In this example, 10 crystals of space group P6_3mc are compared. Their minimum direct gaps were calculated with HSE06, using the unnamed plane-wave code. Before these calculations, the crystal structures had been relaxed with PBE. Unlike the other values, the mean atomic mass is not a calculated result. It is taken from the formula.

```
crystal  minimum direct gap (eV)  mean atomic mass (u)
SnC                          1.5                 65.36
AlIn2N3                      1.4                 49.77
HfSiC2                       1.7                 57.65
ZnS                          3.3                 48.72
ScGa2N3                      3.2                 37.74
CdO                          1.0                 64.20
Li6MgO4                      5.9                 11.81
MgO                          5.1                 20.15
ZnO                          2.3                 40.69
Ga2InN3                      1.6                 49.38
```

The minimum direct gap ranges from 1.0 eV for CdO to 5.9 eV for Li6MgO4. In general, the mean atomic mass tends to be lower where the minimum direct gap is larger. This is a tendency, not a strict rule. Not all crystals follow the trend, as SnC and AlIn2N3 show. The minimum direct gap is larger for SnC (1.5 eV versus 1.4 eV), but the mean atomic mass of SnC, 65.36 u, is higher than that of AlIn2N3, 49.77 u.